# Table of minimum direct gap, ionisation energy and electron affinity for films with (100) faces

The table below lists the minimum direct gap, ionisation energy and electron affinity of 17 films with (100) faces, all calculated with LDA in GPAW 26.7.0. The crystal structures were relaxed beforehand with PBE, a different method from the one used for these values.

| crystal | crystal structure | film | minimum direct gap (eV) | ionisation energy (eV) | electron affinity (eV) |
|---|---|---|---|---|---|
| Al3As2N(100) | I-4m2 | 9.4 Å | 0.4 | 4.895 | 4.49 |
| Ga3BiAs2(100) | I-4m2 | 4.2 Å | 0.5 | 4.660 | 4.15 |
| Te5Se(100) | C2 | 17.5 Å | 0.6 | 5.086 | 4.78 |
| SrCdGeTe4(100) | – | 13 Å, Te at the surface | 0.6 | 5.537 | 5.00 |
| InAuAsCl(100) | Pmn2_1 | 8.1 Å | 0.8 | 5.773 | 5.23 |
| Mg5CdO6(100) | C2/m | 9.2 Å | 0.9 | 4.793 | 3.91 |
| ZnO(100) | P4_2/mnm | 11.2 Å | 1.0 | 6.175 | 5.21 |
| Si3Pb2C5(100) | C2 | 15.0 Å | 1.0 | 4.357 | 3.44 |
| Cd3Te2S(100) | I-4m2 | 9.1 Å | 1.1 | 5.581 | 4.52 |
| SiSn(100) | Pmma | 6.3 Å, H-capped | 1.4 | 4.695 | 3.43 |
| VAlO4(100) | I-4m2 | 7.4 Å | 1.4 | 8.335 | 7.04 |
| GaInP2(100) | Pmn2_1 | 8.1 Å | 1.7 | 5.592 | 3.96 |
| Al2GaP3(100) | I-4m2 | 7.8 Å | 1.7 | 5.815 | 4.52 |
| SiO2(100) | P4_12_12 | 10.2 Å | 2.2 | 7.369 | 5.15 |
| SiGeO4(100) | Cmmm | 12.3 Å | 2.5 | 8.338 | 5.85 |
| ZrO2(100) | P4_2/nmc | 9.1 Å | 2.9 | 5.564 | 2.86 |
| CO2(100) | P4_12_12 | 8.2 Å | 5.0 | 9.153 | 4.28 |

The electron affinity spans the range from 2.86 eV for ZrO2(100) to 7.04 eV for VAlO4(100). Crystals with a higher ionisation energy tend to have a larger electron affinity as well, though this is not a strict rule. The tendency does not hold for CO2(100) and InAuAsCl(100). The ionisation energy of CO2(100) is higher, 9.153 eV compared with 5.773 eV, but its electron affinity, 4.28 eV, is smaller than that of InAuAsCl(100), 5.23 eV. For SrCdGeTe4(100) the ionisation energy is 5.537 eV, for ZrO2(100) it is 5.564 eV, almost the same. Their electron affinity, on the other hand, is 5.00 eV and 2.86 eV. If we split the table into the 3 crystals that contain aluminium and the rest, the mean electron affinity comes out at 5.35 eV and 4.41 eV respectively.